We calculated the density and minimum optical phonon frequency of 11 crystals of two elements with SevenNet-l3i5 in SevenNet, and the results are listed below.

| crystal | structure | density (g/cm³) | min. optical phonon at Γ (cm⁻¹) |
|---|---|---|---|
| LiSi | Fd-3m | 1.9 | -141.77 |
| Si7Ge5 | P3m1 | 3.6 | 48.37 |
| ZrAl | P4/mmm | 5.1 | 238.23 |
| ZnTe | P6_3mc | 5.4 | 31.98 |
| MnFe7 | Cmmm | 8.2 | -27.38 |
| Gd2O3 | P-3m1 | 8.3 | 97.43 |
| ZnCu3 | Cu3Au type | 8.6 | 158.48 |
| Pd2Si | P6_3/mmc | 9.2 | -123.25 |
| AgMo3 | Cmmm | 10.1 | 12.82 |
| TiTa | Cmmm | 10.8 | 74.25 |
| Ru3Sb | Cu3Au type | 11.6 | 63.17 |

No crystal here goes above the density of Ru3Sb, which is 11.6 g/cm³, or below that of LiSi, which is 1.9 g/cm³. Knowing the minimum optical phonon frequency of a crystal here tells you little about its density.

If you see a negative frequency in this phonon table, read it as an imaginary frequency. It means the structure cannot stay stable in this form.